Results for crystals that contain antimony: density, formation energy and mean nearest-neighbour distance

You'll find 11 crystals that contain antimony listed below together with their density, formation energy and mean nearest-neighbour distance, each calculated with PET-OMat-S using UPET.

| crystal | structure | density (g/cm³) | formation energy (eV/atom) | mean nearest-neighbour distance (Å) |
|---|---|---|---|---|
| Mg2SbBr | P-6m2 | 3.4 | -0.6825 | 2.867 |
| Cs2LiSbBr6 | Amm2 | 3.7 | -1.3993 | 2.858 |
| Al2GaBiSb4 | P-4m2 | 5.1 | 0.0037 | 2.751 |
| Ga4In4Sb5AsP2 | Fmm2 | 5.2 | -0.1412 | 2.603 |
| GaInSbAs | I-4m2 | 5.3 | -0.1642 | 2.620 |
| Ge2Sb2Se5 | Cm | 5.3 | -0.2158 | 2.644 |
| In2B5Sb5P2 | Cm | 5.8 | 0.3557 | 2.224 |
| LaSb | rock salt | 6.2 | -1.2664 | 3.274 |
| Zn2HgSbP | P4mm | 6.3 | 0.1147 | 2.641 |
| Zn3GaNi3Sb | Amm2 | 8.3 | -0.0594 | 2.539 |
| Co2Sb | P4/nmm | 9.1 | 0.0742 | 2.527 |

LaSb has the largest mean nearest-neighbour distance in the table, at 3.274 Å, and In2B5Sb5P2 the smallest, at 2.224 Å. There is a general tendency for the formation energy to be lower where the mean nearest-neighbour distance is larger. Take Al2GaBiSb4 and GaInSbAs, which do not fit: the mean nearest-neighbour distance of Al2GaBiSb4 is larger (2.751 Å, against 2.620 Å for GaInSbAs), whilst its formation energy is higher (0.0037 eV/atom, against -0.1642 eV/atom).